### Table of minimum direct gap and minimum optical phonon frequency for crystals that contain hydrogen

The minimum direct gap and minimum optical phonon frequency in this table belong to 6 crystals that contain hydrogen and result from calculations with WC in SIESTA 5.4.2. Note the difference in origin: the calculations give the other values, while the formula gives the mean atomic mass.

```json
[
  {"crystal": "Li4AsH", "structure": "I4_1/a", "minimum direct gap (eV)": 1.343, "min. optical phonon at Γ (cm⁻¹)": 69, "mean atomic mass (u)": 17},
  {"crystal": "Rb2CaH4", "structure": "I4/mmm", "minimum direct gap (eV)": 3.166, "min. optical phonon at Γ (cm⁻¹)": 60, "mean atomic mass (u)": 31},
  {"crystal": "KNaHI", "structure": "P4mm", "minimum direct gap (eV)": 3.701, "min. optical phonon at Γ (cm⁻¹)": 41, "mean atomic mass (u)": 47},
  {"crystal": "Li2HCl", "structure": "R-3m", "minimum direct gap (eV)": 3.950, "min. optical phonon at Γ (cm⁻¹)": 232, "mean atomic mass (u)": 13},
  {"crystal": "YHO2", "structure": "Pmn2_1", "minimum direct gap (eV)": 5.061, "min. optical phonon at Γ (cm⁻¹)": 112, "mean atomic mass (u)": 30},
  {"crystal": "AlHO2", "structure": "Pmn2_1", "minimum direct gap (eV)": 6.062, "min. optical phonon at Γ (cm⁻¹)": 177, "mean atomic mass (u)": 15}
]
```

The minimum optical phonon frequency is highest for Li2HCl, at 232 cm⁻¹, and lowest for KNaHI, at 41 cm⁻¹. You can see a tendency for the mean atomic mass to be lower where the minimum optical phonon frequency is higher. YHO2 does not fit this tendency: its minimum optical phonon frequency is higher than that of Li4AsH (112 cm⁻¹ against 69 cm⁻¹), yet its mean atomic mass is higher, 30 u against 17 u.